The table lists the maximum atomic spin moment and gap between filled and empty levels of 6 point defects in crystals that contain bismuth, calculated with HSE06 in the unnamed plane-wave code. All structures used here had previously been relaxed with r2SCAN.

```
crystal   crystal structure                               defect  max. spin moment of an atom (μB)  gap between filled and empty levels (eV)
GeBi2O5              Cmc2_1         Bi vacancy, cell of 31 atoms                              0.13                                       0.8
KBi2SbO6                 R3          K vacancy, cell of 39 atoms                              0.15                                       0.9
SrBiClO2               Cmcm                             16.7% Se                              0.59                                       1.1
BiFeO3                  R3c          O vacancy, cell of 39 atoms                              3.93                                       1.7
BiVO4                I4_1/a           Zr-doped, cell of 24 atoms                              0.79                                       1.8
MoBiF6                  R-3  Bi-on-Mo antisite, cell of 32 atoms                              2.00                                       3.5
```

The Bi-on-Mo antisite in MoBiF6 has the largest gap between filled and empty levels in the table, at 3.5 eV, while the Bi vacancy in GeBi2O5 has the smallest, at 0.8 eV. The gap between filled and empty levels and the maximum atomic spin moment tend to go up and down together across the table. The tendency does not hold for the O vacancy in BiFeO3 and Zr-doped BiVO4. Although the O vacancy in BiFeO3 has a larger maximum atomic spin moment (3.93 μB, against 0.79 μB for Zr-doped BiVO4), its gap between filled and empty levels of 1.7 eV is smaller than the 1.8 eV of Zr-doped BiVO4.